**Calculated volume per atom and density of crystals with the cubic perovskite structure that contain sulfur**

For this exercise I calculated the volume per atom and density of 7 crystals with the cubic perovskite structure that contain sulfur with PBEsol, running VASP, and collected the results in the table below. Only the mean atomic mass is not a calculated result here. The formula determines it.

| crystal | volume per atom (Å³) | mean atomic mass (u) | density (g/cm³) |
|---|---|---|---|
| MgTiS3 | 20.07 | 33.67 | 2.786 |
| NaVS3 | 19.03 | 34.02 | 2.969 |
| CaGeS3 | 20.88 | 41.78 | 3.322 |
| RbAsS3 | 22.58 | 51.31 | 3.774 |
| MgPbS3 | 26.28 | 65.54 | 4.141 |
| LaAlS3 | 19.77 | 52.41 | 4.402 |
| HfZnS3 | 23.20 | 68.01 | 4.868 |

Crystals with a higher mean atomic mass mostly have a larger volume per atom as well. Not every pair fits. The volume per atom of LaAlS3 is smaller than that of CaGeS3 (19.77 Å³ against 20.88 Å³), although the mean atomic mass of LaAlS3 is higher (52.41 u against 41.78 u). Of all entries, MgPbS3 has the largest volume per atom, at 26.28 Å³, and NaVS3 the smallest, at 19.03 Å³.